For this exercise we take 10 crystals that contain tellurium and tabulate their effective electron mass, density and effective hole mass, values that were calculated with AM05 using VASP.

```json
[
  {"crystal": "Mg4TeSe2S", "structure": "Pm", "electron mass (mₑ)": 0.215, "density (g/cm³)": 3.18, "hole mass (mₑ)": 0.53},
  {"crystal": "MgTe", "structure": "zinc blende", "electron mass (mₑ)": 0.171, "density (g/cm³)": 3.73, "hole mass (mₑ)": 0.42},
  {"crystal": "BeTe", "structure": "zinc blende", "electron mass (mₑ)": 0.353, "density (g/cm³)": 5.10, "hole mass (mₑ)": 0.28},
  {"crystal": "Zn4TeSe2S", "structure": "Pm", "electron mass (mₑ)": 0.120, "density (g/cm³)": 5.20, "hole mass (mₑ)": 0.26},
  {"crystal": "Zn4Te2SeS", "structure": "C2", "electron mass (mₑ)": 0.106, "density (g/cm³)": 5.33, "hole mass (mₑ)": 0.28},
  {"crystal": "Zn3Te2S", "structure": "C222", "electron mass (mₑ)": 0.111, "density (g/cm³)": 5.34, "hole mass (mₑ)": 0.24},
  {"crystal": "ZnTe", "structure": "wurtzite", "electron mass (mₑ)": 0.089, "density (g/cm³)": 5.67, "hole mass (mₑ)": 0.23},
  {"crystal": "ZnTe", "structure": "zinc blende", "electron mass (mₑ)": 0.086, "density (g/cm³)": 5.68, "hole mass (mₑ)": 0.19},
  {"crystal": "MgZnHgTe3", "structure": "Imm2", "electron mass (mₑ)": 0.070, "density (g/cm³)": 5.77, "hole mass (mₑ)": 0.18},
  {"crystal": "ZnTe", "structure": "P6_422", "electron mass (mₑ)": 0.054, "density (g/cm³)": 6.33, "hole mass (mₑ)": 0.10}
]
```

- Of all the crystals in the table, ZnTe (P6_422) has the highest density, 6.33 g/cm³, and Mg4TeSe2S the lowest, 3.18 g/cm³.
- Broadly speaking, the crystals with a larger effective hole mass are those with a lower density, though the link is a tendency rather than a rule.
- One exception is Zn4Te2SeS compared with Zn4TeSe2S. Its effective hole mass of 0.28 mₑ exceeds the 0.26 mₑ of Zn4TeSe2S, while its density of 5.33 g/cm³ is higher than the 5.20 g/cm³ of Zn4TeSe2S.
- If we split the table, the 7 crystals that contain zinc come to a mean density of 5.62 g/cm³, and the remaining ones to 4.00 g/cm³.

It should be kept in mind that such calculations cannot tell us whether every one of these crystals can be made. Some are known only on paper.